**Crystals of space group R32 that contain carbon: volume per atom and density**

The numbers in this table are calculated, not measured: volume per atom and density for 6 crystals of space group R32 that contain carbon, from PBEsol runs in VASP 6.6.1. The column for mean atomic mass is just taken from the formula, no calculation involved.

```
crystal,mean atomic mass (u),volume per atom (Å³),density (g/cm³)
Zr3CN,59.9,14.6,6.83
Nb3P2C,58.8,14.2,6.86
Hf3CN,112.3,13.9,13.38
TaNb5C6,59.8,12.9,7.69
Mo3PC2,57.1,11.6,8.19
Ta3CN2,97.1,10.8,14.88
```

Of all crystals in the table, Zr3CN has the largest volume per atom (14.6 Å³) and Ta3CN2 the smallest volume per atom (10.8 Å³). On the whole, crystals with a higher density have a smaller volume per atom, though not every pair follows this. Hf3CN and TaNb5C6 don't fit this. The density of Hf3CN is higher (13.38 g/cm³ vs. 7.69 g/cm³), but its volume per atom of 13.9 Å³ is larger than the 12.9 Å³ of TaNb5C6. Hf3CN has the larger volume per atom, yet it is denser than TaNb5C6. The reason is that its atoms are heavier on average, 112.3 u against 59.8 u, and density is mean atomic mass divided by volume per atom.